We calculated the net spin moment per atom and volume per atom of 8 crystals of space group P6_3/mmc with PBEsol, running the calculations in the unnamed code. The table gathers the results. Note the difference in origin: the mean atomic mass follows from the formula, not from the calculations.

```
crystal	mean atomic mass (u)	net moment per atom (μB)	volume per atom (Å³)
Mn3Ge	59.4	1.1	11.5
BaVS3	56.9	0.1	20.9
ErMg2	72.0	0.8	26.1
EuIn2As2	106.3	1.4	26.9
VCu3	60.4	0.4	12.0
Nb4VS8	52.2	0.1	17.3
Ba2Mn2Sb2O	92.0	1.4	26.2
MnCoSn	77.5	1.1	14.0
```

The 3 crystals that contain vanadium have a mean net spin moment per atom of 0.2 μB. For the others the mean is 1.2 μB. A crystal with a larger net spin moment per atom will, more often than not, also have a higher mean atomic mass. The trend breaks for Mn3Ge and ErMg2: Mn3Ge has a larger net spin moment per atom (1.1 μB, against 0.8 μB for ErMg2), but the mean atomic mass of Mn3Ge is lower, at 59.4 u against 72.0 u.